Listed: outward shift of the neighbours, defect formation energy and maximum shift of a host atom of 10 point defects in crystals that contain arsenic. All values were calculated with r2SCAN in VASP.

```
crystal	crystal structure	defect	mean outward shift of neighbours (Å)	defect formation energy (eV)	max. shift of a host atom (Å)
AlGaBAs3	P3m1	Ga vacancy, cell of 23 atoms	-0.184	3.112	0.3
Al2GaAs3	P3m1	As vacancy (next to 4 Al), cell of 23 atoms	-0.183	4.380	0.4
Al2Ga6AsP7	P3m1	Ga vacancy (site 5 of 6), cell of 47 atoms	-0.157	4.699	0.3
GaInAs2	Cm	As vacancy (site 2 of 6), cell of 23 atoms	-0.134	2.893	0.9
TaAs2	C2/m	Ta vacancy, cell of 35 atoms	-0.002	2.666	0.1
Nb2AsP	Cm	P-on-Nb antisite (site 1 of 4), cell of 24 atoms	0.004	4.024	0.1
TaSiAs	P4/nmm	Si-on-Ta antisite, cell of 24 atoms	0.007	4.742	0.1
TaNbAsP	Cm	P vacancy (site 1 of 2), cell of 23 atoms	0.024	4.648	0.1
Al4Ga4As3P5	Cm	As-on-P antisite (site 1 of 5), cell of 32 atoms	0.055	0.159	0.1
BeSiAs2	I-42d	Si-on-Be antisite, cell of 32 atoms	0.110	2.865	0.1
```

Where the outward shift of the neighbours is larger, the maximum shift of a host atom is mostly smaller. An exception is the As vacancy in GaInAs2: its outward shift of the neighbours is larger than that of the Ga vacancy in AlGaBAs3 (-0.134 Å against -0.184 Å), yet its maximum shift of a host atom is larger (0.9 Å against 0.3 Å). The outward shift of the neighbours ranges from -0.184 Å for the Ga vacancy in AlGaBAs3 to 0.110 Å for the Si-on-Be antisite in BeSiAs2. Neutral defects are assumed throughout. The energies are referred to exchange of atoms with the pure elements.